Listed here are 10 crystals with the hcp structure with their density and lattice parameter a, calculated with PET-OMat-S in UPET.

```
crystal	density (g/cm³)	a (Å)
Ge	6.2	3.005
Cd	8.2	3.087
Mo	9.9	2.761
Pb	10.6	3.563
In	6.9	3.414
Ca	1.6	3.904
Dy	8.4	3.621
Bi	11.2	3.545
Er	9.0	3.584
Lu	9.8	3.514
```

In this set, the lattice parameter a does not follow the density in any clear way.